# Calculated values of substitution energy and change in volume per atom for point defects in crystals that contain nitrogen

Using UPET 0.3.1, PET-OMat-S calculations were carried out for 10 point defects in crystals that contain nitrogen. The table holds their calculated substitution energy and change in volume per atom.

| crystal | crystal structure | defect | substitution energy (eV) | change in volume (%) |
|---|---|---|---|---|
| AlN | rock salt | Fe-doped, cell of 32 atoms | 3.46 | -0.003 |
| TaNO | P2_1/c | Hf-doped, cell of 24 atoms | -0.59 | 1.163 |
| ScAlGa2N4 | P-42m | Si-doped, cell of 32 atoms | 0.42 | -1.048 |
| ZrHf3Ti2N6 | C2/m | V-doped, cell of 24 atoms | 1.56 | -0.363 |
| Zr3CN | R-3 | Sc-doped, cell of 30 atoms | 0.33 | -0.106 |
| Al2In6AsN7 | Cm | Mg-doped, cell of 32 atoms | -1.35 | -1.158 |
| HfNbN2 | P-6m2 | Zr-doped, cell of 36 atoms | 0.02 | 0.196 |
| TiSiN2 | R-3m | W-doped, cell of 28 atoms | 2.88 | 0.850 |
| Si3Ge3N8 | P31c | Al-doped, cell of 28 atoms | 0.81 | 1.780 |
| Ti2VN3 | I4/mmm | Co-doped, cell of 30 atoms | 2.33 | 0.288 |

Across the entries, the change in volume per atom and the substitution energy varied without a clear pattern between them. The substitution energy was highest for Fe-doped AlN, with 3.46 eV, and lowest for Mg-doped Al2In6AsN7, with -1.35 eV. Averaged over the 3 crystals that contain titanium, the substitution energy was 2.26 eV, against 0.44 eV for the rest.

The defects were neutral, and their energies refer to atoms exchanged with the pure elements.